This table holds work function and density of states near the Fermi level of 17 films with (100) faces, each computed with PBE using GPAW 26.7.0.

```
crystal,crystal structure,film,work function (eV),DOS within 0.2 eV of the Fermi level (states/eV per atom)
PdIr2(100),I4/mmm,6.9 Å,4.8,1.82
YScPb(100),I4/mmm,4.5 Å,3.3,1.72
VW(100),Cmmm,10.8 Å,4.0,1.43
NbMo(100),Cmmm,8.1 Å,3.7,1.14
Fe2Ni3(100),–,"7 Å, Ni at the surface",4.5,1.12
WSiGe(100),I4mm,6.6 Å,4.8,0.76
Al5Co2(100),C2/m,4.2 Å,4.4,0.70
HfNb3N4(100),Imm2,4.5 Å,3.9,0.68
ZrGe(100),Pnma,10.6 Å,2.8,0.58
MoSiGe(100),Cmmm,9.3 Å,4.2,0.57
Zr2TiNiSi4(100),–,"8 Å, Ni at the surface",4.1,0.55
Pt3Ge2(100),Cmcm,7.1 Å,4.8,0.48
NiIrSi2(100),Pmn2_1,5.2 Å,4.8,0.45
ZrTiN2(100),C2/m,20.0 Å,2.5,0.40
Al2Cd(100),I4/mmm,7.6 Å,4.0,0.39
Pt6Si3GeSn2(100),–,"8 Å, Sn at the surface",4.3,0.37
Na4PdPtAs4(100),C2/m,20.4 Å,2.3,0.15
```

Knowing the work function of a crystal here says little about its density of states near the Fermi level. The mean work function is 3.1 eV among the 3 crystals that contain zirconium and 4.1 eV among the rest.